For 11 crystals that contain tellurium, the table gives the density and volume per atom. These are calculated values, obtained with PET-OMAD-S+D3(BJ) in UPET. The column with the mean atomic mass needs no calculation, since it follows from the formula. Calculations of this kind do not show whether all of these crystals can be made. Some of them exist only on paper.

```
crystal     structure  density (g/cm³)  volume per atom (Å³)  mean atomic mass (u)
CdMoTeO6      P-42_1m              5.9                13.470                    48
Mg2TeS          P-4m2              3.3                26.501                    52
Be2TeSe         P-4m2              5.0                18.770                    56
Zn2TeS          P-4m2              5.3                22.601                    73
MgZnCd2Te4      P-42m              5.5                31.153                   103
Mo2Te3Se         P3m1              8.3                21.755                   109
CdSnTe2         P-4m2              5.3                38.045                   122
Cd3HgTe4         P3m1              6.6                33.059                   131
Hg2TeS          P-4m2              8.1                28.770                   140
Hg4Te2SeS          Pm              8.4                28.976                   146
Hg3Te2Se        I-4m2              8.2                31.471                   156
```

Of all the crystals listed, Hg4Te2SeS has the highest density (8.4 g/cm³) and Mg2TeS the lowest (3.3 g/cm³). There is a tendency for the density and the mean atomic mass to rise together, so a higher density usually comes with a higher mean atomic mass. Compare CdMoTeO6 and Zn2TeS. The density is higher for CdMoTeO6 (5.9 g/cm³ against 5.3 g/cm³), but the mean atomic mass of CdMoTeO6 is lower (48 u against 73 u), contrary to the trend. Density is mean atomic mass over volume per atom, so heavier atoms can still give a lower density if they are spread out enough. That is the case for Zn2TeS, with 22.601 Å³ per atom against 13.470 Å³ for CdMoTeO6. Taking only the 4 crystals that contain mercury, the mean density is 7.8 g/cm³. The remaining crystals average 5.5 g/cm³. For Mo2Te3Se and Hg3Te2Se, the density hardly differs (8.3 g/cm³ against 8.2 g/cm³), whereas the mean atomic mass does (109 u against 156 u).